## Log entry, films with (001) faces: minimum direct gap and electron affinity

Below are calculated minimum direct gap and electron affinity for 11 films with (001) faces. The method throughout is LDA, and the code is GPAW. We did not relax the structures again here. They come from an earlier relaxation with PBEsol.

```
crystal         crystal structure                    film  minimum direct gap (eV)  electron affinity (eV)
RbCl(001)               rock salt                  16.4 Å                     4.57                    1.70
TaAlO4(001)                  C2/m                  12.3 Å                     3.73                    3.64
LiAlO2(001)              P4_12_12                   4.7 Å                     3.50                    2.90
ScTaO4(001)                  P2/c                  10.2 Å                     3.23                    3.82
SnF2(001)                P4_12_12                  10.2 Å                     2.78                    2.94
LiGaO2(001)              P4_12_12                   6.4 Å                     2.63                    4.05
TiGe2O6(001)                   C2                   5.8 Å                     2.48                    5.02
HfSO(001)                   P2_13                   8.4 Å                     2.26                    3.41
TiO2(001)                       –  7 Å, Ti at the surface                     1.61                    4.49
Bi2Se3(001)                  Pnma                  11.4 Å                     1.13                    4.59
Ti3Ta2O10(001)                  –  7 Å, Ta at the surface                     0.29                    3.84
```

There is a rough trend in the table: a larger minimum direct gap mostly comes with a smaller electron affinity. For TiGe2O6(001) and Ti3Ta2O10(001) the rule breaks down. The minimum direct gap is 2.48 eV for TiGe2O6(001) and 0.29 eV for Ti3Ta2O10(001), while the electron affinity is 5.02 eV for TiGe2O6(001) and 3.84 eV for Ti3Ta2O10(001), so the electron affinity of TiGe2O6(001) is larger. Of all the entries, RbCl(001) has the largest minimum direct gap, at 4.57 eV, and Ti3Ta2O10(001) has the smallest, at 0.29 eV. The 3 crystals that contain titanium have a mean minimum direct gap of 1.46 eV. The others average 2.98 eV.